**Crystals that contain sulfur compared by effective hole mass, mean nearest-neighbour distance and band gap**

For 16 crystals that contain sulfur, the effective hole mass, mean nearest-neighbour distance and band gap below were computed with PBE+D4 using CP2K. The column of mean atomic mass is taken from the formula alone.

```
crystal	mean atomic mass (u)	hole mass (mₑ)	mean nearest-neighbour distance (Å)	band gap (eV)
Cd5Se2S3 (R3m)	81.62	0.272	2.57	0.640
Ga4TeSeS2 (R3m)	68.70	0.257	2.44	0.311
Sr2SeSO2 (Cc)	53.04	1.496	2.05	1.082
ZnCd5Se3S3 (P3m1)	80.04	0.273	2.54	0.635
Cd10Te8SeS (Pm)	112.80	0.135	2.75	0.340
ZnCd3Te2SeS (Cm)	96.11	0.166	2.54	0.510
Zn2Cd4Te4SeS (C2)	100.15	0.151	2.62	0.554
ZnCd3Te2S2 (Cmm2)	90.24	0.184	2.52	0.504
Cd4SeS3 (P-43m)	78.10	0.241	2.57	0.887
Li3PSe2S2 (Fmm2)	34.23	0.996	2.25	2.192
SeS2 (C2)	47.70	0.399	2.15	1.197
Li3PSe3S (Cm)	40.10	0.961	2.26	1.925
Al4TeSe2S (P3m1)	53.19	0.309	2.47	0.637
CdS (wurtzite)	72.23	0.339	2.54	1.173
Sb4TeSeS2I4 (Pm)	105.44	1.730	2.81	1.067
Al2SeS (R3m)	41.25	0.478	2.38	1.119
```

The effective hole mass is largest for Sb4TeSeS2I4, at 1.730 mₑ, and smallest for Cd10Te8SeS, at 0.135 mₑ. Where the effective hole mass is larger, the band gap tends to be larger too. Compare Ga4TeSeS2 and Zn2Cd4Te4SeS: the effective hole mass is 0.257 mₑ against 0.151 mₑ, so larger for Ga4TeSeS2, but the band gap of Ga4TeSeS2, 0.311 eV, is smaller than the 0.554 eV of Zn2Cd4Te4SeS. The 8 crystals that contain cadmium average 0.220 mₑ in effective hole mass, the others 0.828 mₑ.